We used UPET 0.3.1 with PET-MAD-S 1.6 to calculate the formation energy and density of 10 crystals that contain aluminium. The table shows what came out. The mean atomic mass in the table is not a calculated result, since it follows directly from the formula.

```
crystal      structure  mean atomic mass (u)  formation energy (eV/atom)  density (g/cm³)
AlIn3Te4          Cmcm                   110                     −0.4430             5.55
ScAlCu2SeS3         P1                    47                     −1.1208             3.83
Sc2AlInN4         P2/m                    36                     −1.3771             5.49
AlPt2Ir2As        P4mm                   146                     −0.2757            15.58
AlBSbN            P3m1                    43                     −0.0853             4.81
Al2Ga3P5           R3m                    42                     −0.6074             3.41
ZrAlN2           P-3m1                    37                     −1.3370             5.78
LaAl3Hg           I4mm                    84                     −0.4573             6.46
Al3As2P         Cmc2_1                    44                     −0.6459             3.27
Ti4AlN3       P6_3/mmc                    33                     −1.6689             4.79
```

In general, the formation energy and the mean atomic mass go up together, although not in every case. AlBSbN and LaAl3Hg depart from this pattern. The formation energy is higher for AlBSbN (−0.0853 eV/atom) than for LaAl3Hg (−0.4573 eV/atom), yet the mean atomic mass of AlBSbN, at 43 u, is lower than the 84 u found for LaAl3Hg.

Al2Ga3P5 and ScAlCu2SeS3 also break the pattern: Al2Ga3P5 has the higher formation energy (−0.6074 eV/atom against −1.1208 eV/atom), yet its mean atomic mass of 42 u is lower than the 47 u of ScAlCu2SeS3. On average, the formation energy is −1.1171 eV/atom for the 4 crystals that contain nitrogen and −0.5917 eV/atom for the rest.

These results do not tell us if all the crystals can be made in practice. Some of them have only been described on paper.